# Crystals that contain lithium: mean nearest-neighbour distance, density, band gap and formation energy

Here we look at 9 crystals that contain lithium. Their mean nearest-neighbour distance, density, band gap and formation energy were calculated with PBE+D3(BJ), using Quantum ESPRESSO 7.5, and are given in the table.

| crystal | structure | mean nearest-neighbour distance (Å) | density (g/cm³) | band gap (eV) | formation energy (eV/atom) |
|---|---|---|---|---|---|
| Li4C2N3F3 | P-62m | 1.5793 | 2.087 | 0.00 | -0.436 |
| Li2N3 | C2/m | 1.6051 | 2.117 | 0.00 | 0.158 |
| LiGaH4O4 | P2/m | 1.1862 | 3.153 | 3.34 | -1.392 |
| LiGaO2 | P4mm | 1.8951 | 3.513 | 0.00 | -1.570 |
| LiAlBr4 | Cmmm | 2.5091 | 3.985 | 2.36 | -1.412 |
| LiSbBr4 | R-3m | 2.8338 | 4.699 | 0.00 | -0.855 |
| LiAlTe2 | Amm2 | 2.7098 | 4.768 | 0.00 | -0.475 |
| LiLaO2 | P4/mmm | 2.1297 | 5.789 | 0.96 | -2.790 |
| Li2Ag4S3 | P-3m1 | 2.5370 | 5.800 | 0.00 | -0.334 |

The largest mean nearest-neighbour distance we found belongs to LiSbBr4, at 2.8338 Å. The smallest belongs to LiGaH4O4, at 1.1862 Å. When we compare the mean nearest-neighbour distance with the density, we see that a larger mean nearest-neighbour distance usually comes with a higher density. This does not hold for LiSbBr4 and LiLaO2, though: the mean nearest-neighbour distance of LiSbBr4 is larger (2.8338 Å compared with 2.1297 Å), yet its density is lower than that of LiLaO2 (4.699 g/cm³ compared with 5.789 g/cm³). The mean nearest-neighbour distance is almost the same for LiAlBr4 (2.5091 Å) and Li2Ag4S3 (2.5370 Å), while the density differs clearly: 3.985 g/cm³ against 5.800 g/cm³.

In general, PBE+D3(BJ) gives band gaps that are smaller than what is measured.